For 11 crystals that contain oxygen, the effective electron mass and band gap were calculated with SCAN, using VASP. The results are collected in the table that follows. All structures entered the calculations already relaxed, the relaxation having been done with PBE. The mean atomic mass in the table is not a result of the calculations. It follows directly from the chemical formula.

| crystal | electron mass (mₑ) | band gap (eV) | mean atomic mass (u) |
|---|---|---|---|
| ZnSnO3 (R32) | 0.195 | 1.476 | 46.42 |
| Al2GaInO6 (Cm) | 0.303 | 2.463 | 33.45 |
| Sc2CdO4 (spinel) | 0.374 | 3.214 | 38.05 |
| BaSrHf2O6 (Fm-3m) | 0.487 | 4.086 | 67.79 |
| LaYGa2O6 (R32) | 0.492 | 4.102 | 46.33 |
| SiO2 (Pna2_1) | 0.541 | 6.164 | 20.03 |
| La3LuO6 (R-3) | 0.557 | 4.310 | 68.77 |
| SrCaZr2O6 (Cmmm) | 0.560 | 3.775 | 40.61 |
| Ca2ZrHfO6 (P4mm) | 0.563 | 4.066 | 44.59 |
| LaLu2YO6 (Pm) | 0.570 | 3.989 | 67.38 |
| Li6CoO4 (P4_2/nmc) | 2.574 | 2.001 | 14.96 |

Within this set, band gap and effective electron mass vary without an evident link. Among these crystals, Li6CoO4 has the largest effective electron mass, at 2.574 mₑ, and ZnSnO3 the smallest, at 0.195 mₑ.